**Computed maximum zone-centre phonon frequency without LO shift, longitudinal speed of sound and elastic constant C44 across crystals that contain tin**

Below are 16 crystals that contain tin. For each, the table gives maximum zone-centre phonon frequency without LO shift, longitudinal speed of sound and elastic constant C44, calculated with PET-MAD-S 1.6 in UPET 0.3.1.

\begin{tabular}{lrrrr}
\hline
crystal & structure & max. phonon at Γ, no LO shift (cm⁻¹) & longitudinal speed of sound (km/s) & C44 (GPa) \\
\hline
ThSn3 & Cu3Au type & 137 & 3.36 & 35 \\
Si2GeSnC2 & P3m1 & 783 & 6.85 & 78 \\
Ge3SnPb4 & R3m & 206 & 2.99 & 14 \\
Cs2SnI6 & Fm-3m & 158 & 1.84 & 8 \\
YSn3 & Cu3Au type & 142 & 3.11 & 21 \\
InPtSn & half-Heusler & 130 & 3.39 & 30 \\
CdSnTeSe & P4/mmm & 108 & 3.59 & 17 \\
ZnSnBi2 & R3m & 178 & 2.86 & 14 \\
CuPdSnSb & P3m1 & 219 & 3.87 & 40 \\
GeSn2C & P-4m2 & 520 & 4.58 & 45 \\
PtSnO2 & R-3m & 483 & 4.19 & 15 \\
InAg2Sn & P-6m2 & 138 & 2.88 & 6 \\
CsSnI2Br & P4/mmm & 56 & 2.58 & 6 \\
CuSnPF & P4/mmm & 398 & 4.64 & 19 \\
InAuPd2Sn & P3m1 & 203 & 3.64 & 23 \\
LiInPtSn & F-43m & 288 & 3.35 & 33 \\
\hline
\end{tabular}

- Look at elastic constant C44 and longitudinal speed of sound side by side. A higher elastic constant C44 usually comes with a higher longitudinal speed of sound.
- Take LiInPtSn and PtSnO2. LiInPtSn has the higher elastic constant C44, 33 GPa against 15 GPa. But its longitudinal speed of sound is lower, 3.35 km/s against 4.19 km/s.
- At the top of the range is Si2GeSnC2, with the highest longitudinal speed of sound: 6.85 km/s. At the bottom is Cs2SnI6, with 1.84 km/s.

Calculations of this kind do not show whether all of these crystals can be made. Some exist only on paper.